8 crystals of space group R3 are listed below with their shear modulus and volume per atom. All values were calculated with LDA in CP2K 2026.2.

```
crystal    shear modulus (GPa)  volume per atom (Å³)
Si3Ge3N8                   132                10.134
LaYI6                        6                41.765
MgTi2GeO6                   53                10.606
SbAsI6                       9                36.975
TiCd2SnO6                   50                12.061
AlGaIn2S6                   34                19.303
Al3GaO6                    144                 8.614
ScGaIn2O6                   74                11.447
```

Where the shear modulus is higher, the volume per atom is usually smaller. One case against the trend: for ScGaIn2O6 the shear modulus is 74 GPa and the volume per atom is 11.447 Å³, for MgTi2GeO6 the shear modulus is 53 GPa and the volume per atom is 10.606 Å³. The higher shear modulus here comes with the larger volume per atom. Range of the shear modulus: from 6 GPa for LaYI6 to 144 GPa for Al3GaO6. LDA usually gives volumes slightly smaller than measured, and so densities slightly too high. Not all crystals here are known to be makeable. Some exist only as calculated structures.